### Minimum direct gap and birefringence, crystals that contain phosphorus

Below are minimum direct gap and birefringence of 13 crystals that contain phosphorus. All values were calculated with PBEsol in the unnamed code.

\begin{tabular}{lrrr}
\hline
crystal & structure & minimum direct gap (eV) & birefringence, extraordinary less ordinary index \\
\hline
RbPF6 & R-3 & 7.260 & 0.01 \\
NaPN2 & I-42d & 4.800 & -0.02 \\
BP & zinc blende & 3.380 & 0.00 \\
AlP & zinc blende & 3.149 & 0.00 \\
MgBe2P2 & P-3m1 & 2.676 & 0.05 \\
AlP & wurtzite & 2.328 & 0.07 \\
Na2CuPS4 & I-4 & 2.171 & -0.10 \\
Al3As2P & P3m1 & 2.123 & 0.00 \\
Li2CuPS4 & I-4 & 2.059 & 0.16 \\
GaP & zinc blende & 1.797 & 0.00 \\
Al3In2AsP4 & R3m & 1.573 & 0.03 \\
Al3Ga2AsP4 & R3m & 1.542 & 0.00 \\
HfRhP & half-Heusler & 0.980 & 0.00 \\
\hline
\end{tabular}

Birefringence and minimum direct gap are not clearly related here. Of all entries, Li2CuPS4 has the highest birefringence, 0.16, and Na2CuPS4 the lowest birefringence, -0.10.